Data brief: lattice parameter a and product of resistivity and mean free path of crystals of space group I-4m2

The lattice parameter a and product of resistivity and mean free path of 11 crystals of space group I-4m2 were computed at the PBEsol level with Quantum ESPRESSO 7.5. The table below gives the results.

| crystal | a (Å) | resistivity × mean free path (×10⁻¹⁶ Ω m²) |
|---|---|---|
| PdSiGe | 3.6445 | 8.150 |
| AlCuPt2 | 3.7418 | 10.619 |
| AlCuRu2 | 3.7808 | 8.786 |
| AlCuAu2 | 3.7969 | 12.001 |
| AlCuAg2 | 3.8243 | 9.042 |
| PdPtGe | 3.9735 | 11.304 |
| VMoC | 4.1525 | 11.491 |
| TiWC | 4.2236 | 15.077 |
| TiMoC | 4.2248 | 14.746 |
| WMoC | 4.2685 | 11.442 |
| TiSiC | 4.4091 | 15.146 |

Crystals with a larger product of resistivity and mean free path mostly had a larger lattice parameter a as well. AlCuAu2 (product of resistivity and mean free path 12.001 ×10⁻¹⁶ Ω m², lattice parameter a 3.7969 Å) and PdPtGe (product of resistivity and mean free path 11.304 ×10⁻¹⁶ Ω m², lattice parameter a 3.9735 Å) did not fit: the crystal with the larger product of resistivity and mean free path had the smaller lattice parameter a.